# Maximum gap near the Fermi level, distance to the site's neighbours and change in volume per atom of yttrium-doped crystals that contain oxygen

The following table covers 11 yttrium-doped crystals that contain oxygen and gives their maximum gap near the Fermi level, distance to the site's neighbours and change in volume per atom as calculated with HSE06 in the unnamed plane-wave code.

| crystal | crystal structure | defect | max. gap near the Fermi level (eV) | mean distance to neighbours (Å) | change in volume (%) |
|---|---|---|---|---|---|
| HfNb3O6 | R-3 | Y-doped, cell of 40 atoms | 1.3 | 2.2155 | 1.3 |
| Sr2GeO4 | Ama2 | Y-doped, cell of 28 atoms | 2.8 | 2.2100 | 1.3 |
| TiO2 | I4_1/amd | Y-doped, cell of 54 atoms | 2.8 | 2.1700 | 2.6 |
| SrTiO3 | I4/mcm | Y-doped, cell of 40 atoms | 3.5 | 2.6694 | -0.8 |
| BaTiO3 | Amm2 | Y-doped, cell of 40 atoms | 3.6 | 2.7418 | -3.2 |
| CuScO2 | P6_3/mmc | Y-doped, cell of 32 atoms | 3.6 | 2.2289 | 2.5 |
| SrSc2O4 | Cmcm | Y-doped, cell of 42 atoms | 4.2 | 2.3670 | -1.4 |
| LaCO | C2/m | Y-doped, cell of 24 atoms | 4.4 | 2.3079 | -2.3 |
| La3NbO7 | Pnma | Y-doped, cell of 44 atoms | 4.6 | 2.3260 | -0.9 |
| ScNbO4 | P2/c | Y-doped, cell of 24 atoms | 5.2 | 2.2434 | 2.4 |
| Sc6TeO12 | R-3 | Y-doped, cell of 38 atoms | 5.5 | 2.2439 | 1.7 |

Y-doped BaTiO3 tops the table in distance to the site's neighbours with 2.7418 Å. Y-doped TiO2 sits at the bottom with 2.1700 Å. In general, where the change in volume per atom is larger, the distance to the site's neighbours is smaller. One exception is Y-doped SrTiO3 compared with Y-doped LaCO. Its change in volume per atom is larger (-0.8 % against -2.3 %), while its distance to the site's neighbours is larger (2.6694 Å against 2.3079 Å). The 3 crystals that contain titanium have a mean distance to the site's neighbours of 2.5271 Å, the others 2.2678 Å.